### Density and volume per atom for crystals of space group Fm-3m that contain copper

Calculations with PET-OMAD-S in UPET provided the density and volume per atom for the 7 crystals of space group Fm-3m that contain copper in the following table. Unlike the other columns, the mean atomic mass follows from the formula alone and was not calculated. A calculated result does not mean that a crystal can be made. Some entries here exist only on paper.

| crystal | density (g/cm³) | mean atomic mass (u) | volume per atom (Å³) |
|---|---|---|---|
| K2LaCuCl6 | 3.0 | 49.3 | 27.754 |
| Rb2InCuCl6 | 3.7 | 56.2 | 24.959 |
| Sr2CuWS6 | 4.9 | 61.5 | 20.642 |
| CuPt7 | 20.3 | 178.6 | 14.590 |
| Cu3Sn | 9.3 | 77.3 | 13.863 |
| Cu6AuPt | 12.8 | 96.7 | 12.524 |
| AlCu3 | 7.5 | 54.4 | 11.991 |

Of all entries, CuPt7 has the highest density (20.3 g/cm³) and K2LaCuCl6 the lowest (3.0 g/cm³). There is a tendency for the mean atomic mass to be higher where the density is higher. For AlCu3 and Rb2InCuCl6, the tendency is reversed. Although AlCu3 has the higher density (7.5 g/cm³ against 3.7 g/cm³), its mean atomic mass of 54.4 u is lower than that of Rb2InCuCl6, 56.2 u. More room per atom explains the result: Rb2InCuCl6 has 24.959 Å³ per atom and AlCu3 only 11.991 Å³, so Rb2InCuCl6 is the less dense crystal despite its heavier atoms.